This table lists the ionisation energy and band gap of 10 films that contain gallium, calculated with HSE06@PBE in GPAW 26.7.0. The structures used here come from an earlier relaxation with PBE.

| crystal | crystal structure | film | ionisation energy (eV) | band gap (eV) |
|---|---|---|---|---|
| GaSb(110) | – | 13 Å, Sb at the surface | 4.8 | 0.88 |
| GaAlSb2(11-20) | R3m | 13.2 Å | 4.9 | 1.17 |
| Ga2SbP(11-20) | – | 8 Å, Sb at the surface | 5.3 | 1.83 |
| Ga2CS(11-20) | R3m | 5.3 Å | 5.4 | 1.27 |
| GaInAsP(11-20) | P3m1 | 4.1 Å | 6.0 | 2.55 |
| GaBiO3(001) | C2/m | 13.8 Å | 6.1 | 3.20 |
| AlGaSe3(010) | Cc | 10.3 Å | 6.6 | 2.58 |
| GaAlN2(100) | Pmn2_1 | 7.9 Å | 6.6 | 3.37 |
| GaN(110) | zinc blende | 6.4 Å | 6.6 | 2.62 |
| TaGaO4(010) | Pmc2_1 | 15.0 Å | 8.8 | 4.68 |

Crystals with a higher ionisation energy tend to have a larger band gap as well. Not every pair fits. The ionisation energy of AlGaSe3(010) is higher than that of GaBiO3(001) (6.6 eV against 6.1 eV), and still the band gap of AlGaSe3(010) is smaller (2.58 eV against 3.20 eV). The mean ionisation energy is 5.0 eV across the 3 crystals that contain antimony, compared with 6.6 eV across the others. Among these, TaGaO4(010) has the highest ionisation energy (8.8 eV) and GaSb(110) has the lowest ionisation energy (4.8 eV).